**Crystals with the rock-salt structure and their minimum direct gaps**

For 13 crystals with the rock-salt structure, the minimum direct gaps were obtained from GLLB-SC calculations carried out with GPAW, and the results are collected in the following table. Before the calculations, the structures were relaxed with r2SCAN. The mean atomic mass given in the table is derived from the composition rather than from the calculations.

\begin{tabular}{lrr}
\hline
crystal & mean atomic mass (u) & minimum direct gap (eV) \\
\hline
PbSe & 143.1 & 1.01 \\
PbS & 119.6 & 1.15 \\
AgBr & 93.9 & 3.31 \\
AgCl & 71.7 & 4.26 \\
SrSe & 83.3 & 4.97 \\
SrS & 59.8 & 5.42 \\
MgS & 28.2 & 6.29 \\
SrO & 51.8 & 7.00 \\
LiI & 66.9 & 7.05 \\
KI & 83.0 & 7.31 \\
CaO & 28.0 & 7.63 \\
KCl & 37.3 & 9.90 \\
LiF & 13.0 & 15.18 \\
\hline
\end{tabular}

A higher mean atomic mass is usually accompanied by a smaller minimum direct gap in this table. Not every pair follows the trend. KI, whose mean atomic mass is higher than that of SrS (83.0 u versus 59.8 u), has a minimum direct gap of 7.31 eV, which is larger than the 5.42 eV found for SrS.